**Computed effective electron mass, Poisson's ratio, Debye temperature and effective hole mass for a set of crystals of space group P4/mmm that contain oxygen**

The 8 crystals of space group P4/mmm that contain oxygen considered here were each calculated with PBEsol, using the unnamed plane-wave code, and their effective electron mass, Poisson's ratio, Debye temperature and effective hole mass are collected in the table.

\begin{tabular}{lrrrr}
\hline
crystal & electron mass (mₑ) & Poisson's ratio & elastic Debye temperature (K) & hole mass (mₑ) \\
\hline
Ca3MnO4 & 0.857 & 0.2408 & 627.20 & 0.9 \\
HfTiPb2O6 & 0.264 & 0.2812 & 444.83 & 0.4 \\
YBi2ClO4 & 0.252 & 0.2804 & 297.19 & 0.9 \\
InSb2BrO4 & 0.236 & 0.2852 & 329.99 & 0.7 \\
Ba2TiPbO6 & 0.296 & 0.2497 & 467.15 & 1.2 \\
Ba3ZrSn2O9 & 0.256 & 0.2422 & 510.79 & 1.8 \\
SrMgO2 & 0.271 & 0.2301 & 566.97 & 1.0 \\
LaBi2ClO4 & 0.267 & 0.3166 & 249.10 & 1.0 \\
\hline
\end{tabular}

The Poisson's ratio ranges from 0.2301 for SrMgO2 to 0.3166 for LaBi2ClO4. Crystals with a higher Debye temperature tend to have a lower Poisson's ratio, although the trend is not without exceptions. One departure from the trend concerns Ca3MnO4 and SrMgO2. With 627.20 K against 566.97 K, Ca3MnO4 has the higher Debye temperature, but its Poisson's ratio (0.2408) is higher than that of SrMgO2 (0.2301).